## Computed band gaps for crystals that contain cadmium

For 7 crystals that contain cadmium, the table lists band gaps. These are calculated values, obtained with MN15-L in VASP. The crystal structures themselves come from an earlier relaxation with PBEsol. I worked out the mean atomic mass from each formula, so it isn't a product of the calculations.

| crystal | structure | band gap (eV) | mean atomic mass (u) |
|---|---|---|---|
| Li2CdSiS4 | I-42m | 3.6 | 35.3 |
| Na2CdSiS4 | I-42m | 2.4 | 39.3 |
| K2CdSiS4 | I-42m | 1.4 | 43.4 |
| CdAg2SiS4 | I-42m | 1.7 | 60.6 |
| CdAu2SiS4 | I-42m | 0.9 | 82.8 |
| CdSe | NiAs type | 1.1 | 95.7 |
| In2CdTe4 | I-4 | 1.3 | 121.8 |

In most cases a higher mean atomic mass goes with a smaller band gap, although there are exceptions. Take In2CdTe4 and CdAu2SiS4, which do not fit: the mean atomic mass of In2CdTe4 is higher (121.8 u, against 82.8 u for CdAu2SiS4), whilst its band gap is larger (1.3 eV, against 0.9 eV).

The band gap ranges from 0.9 eV for CdAu2SiS4 up to 3.6 eV for Li2CdSiS4. Down the group, the band gap drops step by step: Li2CdSiS4 3.6 eV, Na2CdSiS4 2.4 eV, K2CdSiS4 1.4 eV.